# Band gap and effective electron mass for a set of crystals of space group Amm2

This table contains band gap and effective electron mass of 10 crystals of space group Amm2. The values come from PBEsol calculations run in GPAW 26.7.0. Unlike the other columns, the mean atomic mass does not come from the calculations but from the formula.

| crystal | band gap (eV) | electron mass (mₑ) | mean atomic mass (u) |
|---|---|---|---|
| BaCaHf2O6 | 3.7 | 0.660 | 63.04 |
| KScHf2O6 | 3.5 | 1.765 | 53.70 |
| YNbPb2O6 | 2.7 | 0.433 | 69.22 |
| Hf3GeO8 | 2.5 | 0.601 | 61.34 |
| NaNbO3 | 2.2 | 0.491 | 32.78 |
| BaTiO3 | 2.1 | 0.680 | 46.64 |
| CsPbBr3 | 1.6 | 0.214 | 115.96 |
| KYSn2O6 | 1.5 | 0.229 | 46.14 |
| B8SbAsP6 | 0.9 | 0.299 | 29.31 |
| ZnCdHg2S4 | 0.3 | 0.051 | 88.40 |

Of all entries, BaCaHf2O6 shows the largest band gap (3.7 eV) and ZnCdHg2S4 the smallest (0.3 eV). A larger band gap mostly goes with a larger effective electron mass in this table.

YNbPb2O6 and BaTiO3 do not follow this tendency. YNbPb2O6 has the larger band gap (2.7 eV against 2.1 eV), but its effective electron mass is smaller (0.433 mₑ against 0.680 mₑ). The 7 crystals that contain oxygen have a mean band gap of 2.6 eV. For the others the mean is 0.9 eV.